Crystals of two elements: maximum zone-centre phonon frequency without LO shift and density

So far, 11 crystals of two elements have been calculated with rev-vdW-DF2 in VASP, and their maximum zone-centre phonon frequency without LO shift and density are listed in the table.

| crystal | structure | max. phonon at Γ, no LO shift (cm⁻¹) | density (g/cm³) |
|---|---|---|---|
| HfB2 | P6/mmm | 805.01 | 11.23 |
| PtO2 | CdI2 type | 554.43 | 10.75 |
| Nb2C | CdI2 type | 619.65 | 7.82 |
| InSe | P-6m2 | 218.41 | 5.39 |
| BeTe | R-3m | 465.14 | 4.86 |
| BSb | P-6m2 | 714.74 | 4.82 |
| GeS | R3m | 192.39 | 4.25 |
| SiI3 | C2/m | 482.34 | 4.14 |
| SiI4 | P-43m | 368.50 | 4.11 |
| MgTe | R-3m | 250.46 | 3.82 |
| BP | Fmm2 | 957.33 | 2.12 |

In this table, maximum zone-centre phonon frequency without LO shift and density show no clear relation to each other. The highest density in the table belongs to HfB2, at 11.23 g/cm³, and the lowest to BP, at 2.12 g/cm³.